## Outward shift of the neighbours, maximum shift of a host atom and gap between filled and empty levels computed for point defects in crystals that contain oxygen

We used the unnamed code with PBEsol to calculate the outward shift of the neighbours, maximum shift of a host atom and gap between filled and empty levels of 6 point defects in crystals that contain oxygen, and the table summarizes what came out.

<table>
<tr><th>crystal</th><th>crystal structure</th><th>defect</th><th>mean outward shift of neighbours (Å)</th><th>max. shift of a host atom (Å)</th><th>gap between filled and empty levels (eV)</th></tr>
<tr><td>Ba2ScTaO6</td><td>P4/mmm</td><td>Sc-on-Ba antisite, cell of 30 atoms</td><td>-0.1</td><td>0.452</td><td>0.00</td></tr>
<tr><td>NaLiNb2O6</td><td>R3</td><td>Nb-on-Na antisite, cell of 40 atoms</td><td>-0.2</td><td>0.420</td><td>0.00</td></tr>
<tr><td>Mg3Zn5O8</td><td>P3m1</td><td>O vacancy (site 7 of 8), cell of 47 atoms</td><td>-0.2</td><td>0.329</td><td>1.46</td></tr>
<tr><td>ZnCdSn2O6</td><td>R3</td><td>O vacancy (4-fold site), cell of 39 atoms</td><td>-0.1</td><td>0.275</td><td>1.22</td></tr>
<tr><td>YAlIn2O6</td><td>R3</td><td>O vacancy (site 2 of 2), cell of 39 atoms</td><td>0.0</td><td>0.253</td><td>1.77</td></tr>
<tr><td>CaCdSi2O6</td><td>C2/c</td><td>Cd-on-Ca antisite, cell of 40 atoms</td><td>0.0</td><td>0.146</td><td>3.16</td></tr>
</table>

There is a general tendency for the gap between filled and empty levels to be smaller where the maximum shift of a host atom is larger. A counterexample is the O vacancy in Mg3Zn5O8, whose maximum shift of a host atom (0.329 Å) is larger than that of the O vacancy in ZnCdSn2O6 (0.275 Å) but whose gap between filled and empty levels (1.46 eV) is larger than the value for the O vacancy in ZnCdSn2O6 (1.22 eV).